# Computed mean nearest-neighbour distance, Young's modulus, transverse speed of sound and band gap of crystals that contain antimony

Collected below are the mean nearest-neighbour distance, Young's modulus, transverse speed of sound and band gap of 9 crystals that contain antimony, obtained from PBEsol calculations carried out with GPAW.

| crystal | structure | mean nearest-neighbour distance (Å) | Young's modulus (GPa) | transverse speed of sound (km/s) | band gap (eV) |
|---|---|---|---|---|---|
| TaSbO5 | Pmc2_1 | 1.920 | 181 | 3.22 | 1.409 |
| Al3Sb2As | Imm2 | 2.534 | 81 | 2.79 | 0.976 |
| Ga4SbAs3 | P-43m | 2.499 | 94 | 2.64 | 0.000 |
| ScPtSb | half-Heusler | 2.731 | 152 | 2.48 | 0.650 |
| Li6BiSb | Pmmn | 2.827 | 60 | 2.41 | 0.480 |
| Rh2Sb | antifluorite | 2.588 | 151 | 2.33 | 0.000 |
| ZnGeSb2 | I-42d | 2.617 | 72 | 2.22 | 0.000 |
| In5Sb2As3 | Imm2 | 2.663 | 63 | 2.07 | 0.000 |
| K3Cu3Sb2 | R-3m | 2.898 | 30 | 1.65 | 1.163 |

No crystal in the table exceeds TaSbO5 in Young's modulus (181 GPa), and none falls below K3Cu3Sb2 (30 GPa). The table shows a general tendency for the Young's modulus to rise with the transverse speed of sound, even if individual crystals depart from it. The tendency is not without exceptions. Thus Al3Sb2As has a higher transverse speed of sound than ScPtSb (2.79 km/s against 2.48 km/s), yet its Young's modulus is lower: 81 GPa compared with 152 GPa. A further exception is provided by Li6BiSb and ZnGeSb2. Although Li6BiSb has the higher transverse speed of sound (2.41 km/s against 2.22 km/s), its Young's modulus is lower than that of ZnGeSb2 (60 GPa against 72 GPa).